Listed here are 7 crystals of space group Cmm2 together with their maximum zone-centre phonon frequency without LO shift and bulk modulus, each obtained from a MACE-MPA-0 calculation in MACE.

```
crystal    max. phonon at Γ, no LO shift (cm⁻¹)  bulk modulus (GPa)
Ta2NbMoC4                                 547.4              334.61
TaW2Mo3                                   231.6              323.62
Ta2ReW3                                   184.5              319.90
Ti2NbMoC4                                 543.6              307.12
HfSiSn2O8                                 789.4              202.30
TiTaMo2                                   211.4              201.02
Mn3Fe5                                    241.9              130.75
```

Among these crystals, Ta2NbMoC4 has the highest bulk modulus, at 334.61 GPa, and Mn3Fe5 the lowest, at 130.75 GPa. For the crystals listed, the maximum zone-centre phonon frequency without LO shift and the bulk modulus appear to be unrelated in any clear way. The 4 crystals that contain tantalum have a mean bulk modulus of 294.79 GPa, and the others one of 213.39 GPa.